### Crystals that contain oxygen, calculated volume per atom, density and formation energy

For 10 crystals that contain oxygen, the volume per atom, density and formation energy were calculated with MACE-MPA-0 in MACE. The values are given below.

```
crystal,structure,volume per atom (Å³),density (g/cm³),formation energy (eV/atom)
La2AsO2,I4/mmm,20.6,6.204,-2.7884
LaTaO4,I-4m2,16.4,6.459,-3.3288
InIO3,P6_3,15.4,6.254,-0.5489
Ba3Zn3AsPTeO14,P3,15.4,5.006,-2.1959
BaPbS2O8,Pmc2_1,14.9,4.990,-2.0217
Y3TaO7,Cmme,13.3,6.375,-3.3058
KLaRu2O6,Amm2,12.7,6.245,-1.7966
Ca2Mg2CdO5,Immm,12.2,4.360,-2.5435
TaO2,I4_1/a,11.9,9.886,-2.7620
ZrSi3O8,C222,10.2,4.107,-2.7891
```

Sorting by the formation energy gives no clear ordering of the density. A clear difference in the density (9.886 g/cm³ against 4.107 g/cm³) is found between TaO2 and ZrSi3O8, despite almost equal formation energies (−2.7620 eV/atom against −2.7891 eV/atom).